## Crystals that contain gold: Fermi velocity, formation energy and density

Calculations with AM05 in Quantum ESPRESSO 7.5 give the Fermi velocity, formation energy and density for the 10 crystals that contain gold in the table below.

| crystal | structure | mean Fermi velocity (×10⁵ m/s) | formation energy (eV/atom) | density (g/cm³) |
|---|---|---|---|---|
| ZnAuAs | half-Heusler | 7.70 | 0.107 | 9.832 |
| InAuO | P4/mmm | 5.66 | 0.077 | 10.548 |
| Au2PdSn | P-6m2 | 6.86 | 0.017 | 12.702 |
| AgAu2Sn | P-6m2 | 7.72 | 0.016 | 12.151 |
| Cu3Au | Cu3Au type | 8.60 | −0.044 | 12.605 |
| ZnAu | NiAs type | 10.54 | −0.098 | 12.103 |
| ZnAu | R-3m | 10.83 | −0.141 | 14.073 |
| Al2CuAu | P-3m1 | 9.67 | −0.178 | 7.968 |
| ZnAu | CsCl type | 14.56 | −0.221 | 14.323 |
| CaCdAu2 | Heusler | 9.46 | −0.508 | 11.125 |

- The formation energy is highest for ZnAuAs, at 0.107 eV/atom, and lowest for CaCdAu2, at −0.508 eV/atom.
- As a rule of thumb, a higher Fermi velocity goes with a lower formation energy in this table, with some exceptions.
- ZnAu (R-3m) and CaCdAu2 go against this. Although ZnAu (R-3m) has the higher Fermi velocity of the two (10.83 ×10⁵ m/s and 9.46 ×10⁵ m/s), its formation energy of −0.141 eV/atom is higher than the −0.508 eV/atom of CaCdAu2.